LAK calculations in VASP 6.6.1 supply the maximum gap near the Fermi level and maximum atomic spin moment for the 8 silicon vacancies of this table. Relaxation of the crystal structures was done first, with r2SCAN.

| crystal | crystal structure | defect | max. gap near the Fermi level (eV) | max. spin moment of an atom (μB) |
|---|---|---|---|---|
| Al2SiO5 | P-1 | Si vacancy (site 1 of 2), cell of 31 atoms | 4.1 | 0.757 |
| Si5GeN8 | Pm | Si vacancy (site 2 of 5), cell of 27 atoms | 3.0 | 0.752 |
| Si3Ge3N8 | Cc | Si vacancy (site 1 of 3), cell of 27 atoms | 2.5 | 0.742 |
| Si2N2O | Cmc2_1 | Si vacancy, cell of 29 atoms | 3.7 | 0.649 |
| Si2GeSnO8 | Cmm2 | Si vacancy (site 1 of 2), cell of 23 atoms | 3.5 | 0.600 |
| SiGeO4 | P-42_1m | Si vacancy, cell of 23 atoms | 3.9 | 0.591 |
| SiO2 | rutile | Si vacancy, cell of 23 atoms | 6.6 | 0.540 |
| SiC | R3m | Si vacancy (site 2 of 5), cell of 69 atoms | 0.8 | 0.382 |

In this table, the maximum gap near the Fermi level and the maximum atomic spin moment show no clear relation.